Below are the maximum atomic spin moment and maximum gap near the Fermi level of 16 point defects in crystals that contain magnesium. They were calculated, not measured. The method was PBE+D3, and the program was SIESTA. Before these calculations, all structures were relaxed with PBE.

```json
[
  {"crystal": "Mg2GeSnO6", "crystal structure": "R3", "defect": "Mg vacancy (site 1 of 2), cell of 39 atoms", "max. spin moment of an atom (μB)": 0.33, "max. gap near the Fermi level (eV)": 2.700},
  {"crystal": "Mg5ZnO6", "crystal structure": "C2/m", "defect": "8.33% N", "max. spin moment of an atom (μB)": 0.55, "max. gap near the Fermi level (eV)": 2.581},
  {"crystal": "Mg4ZnO5", "crystal structure": "R-3m", "defect": "N-doped, cell of 40 atoms", "max. spin moment of an atom (μB)": 0.55, "max. gap near the Fermi level (eV)": 2.519},
  {"crystal": "Mg2AlGa3O8", "crystal structure": "Cm", "defect": "Ga vacancy (4-fold site), cell of 27 atoms", "max. spin moment of an atom (μB)": 0.55, "max. gap near the Fermi level (eV)": 2.460},
  {"crystal": "Mg4SiGeO8", "crystal structure": "P3m1", "defect": "12.5% Ag", "max. spin moment of an atom (μB)": 0.45, "max. gap near the Fermi level (eV)": 2.231},
  {"crystal": "Sr2MgB2O6", "crystal structure": "C2/m", "defect": "16.7% Ge", "max. spin moment of an atom (μB)": 0.35, "max. gap near the Fermi level (eV)": 2.045},
  {"crystal": "MgTe", "crystal structure": "wurtzite", "defect": "Bi-doped, −0.5% biaxial strain in the (0001) plane, cell of 36 atoms", "max. spin moment of an atom (μB)": 0.51, "max. gap near the Fermi level (eV)": 1.793},
  {"crystal": "MgSe", "crystal structure": "rock salt", "defect": "P-doped, cell of 54 atoms", "max. spin moment of an atom (μB)": 0.35, "max. gap near the Fermi level (eV)": 1.649},
  {"crystal": "MgGaInO4", "crystal structure": "R3m", "defect": "Ga vacancy, cell of 27 atoms", "max. spin moment of an atom (μB)": 0.69, "max. gap near the Fermi level (eV)": 1.547},
  {"crystal": "MgZnO2", "crystal structure": "P3m1", "defect": "8.33% N, +0.8% biaxial strain in the (0001) plane", "max. spin moment of an atom (μB)": 0.69, "max. gap near the Fermi level (eV)": 1.506},
  {"crystal": "Mg2Zn3O5", "crystal structure": "R3m", "defect": "Mg vacancy (site 1 of 2), cell of 29 atoms", "max. spin moment of an atom (μB)": 0.43, "max. gap near the Fermi level (eV)": 1.415},
  {"crystal": "MgZnCdO3", "crystal structure": "P3m1", "defect": "Cd vacancy, cell of 23 atoms", "max. spin moment of an atom (μB)": 0.26, "max. gap near the Fermi level (eV)": 1.303},
  {"crystal": "Mg2Zn5O7", "crystal structure": "R3m", "defect": "Zn vacancy (site 3 of 5), cell of 41 atoms", "max. spin moment of an atom (μB)": 0.41, "max. gap near the Fermi level (eV)": 1.184},
  {"crystal": "Mg2Zn2CdO5", "crystal structure": "R3m", "defect": "Mg vacancy (site 1 of 2), cell of 29 atoms", "max. spin moment of an atom (μB)": 0.46, "max. gap near the Fermi level (eV)": 0.720},
  {"crystal": "MgGe2O5", "crystal structure": "Pc", "defect": "P-doped, cell of 32 atoms", "max. spin moment of an atom (μB)": 0.64, "max. gap near the Fermi level (eV)": 0.585},
  {"crystal": "MgZn2CdO4", "crystal structure": "R3m", "defect": "6.25% N, +0.75% biaxial strain in the (0001) plane", "max. spin moment of an atom (μB)": 0.48, "max. gap near the Fermi level (eV)": 0.387}
]
```

In this table, the maximum atomic spin moment does not follow the maximum gap near the Fermi level in any clear way.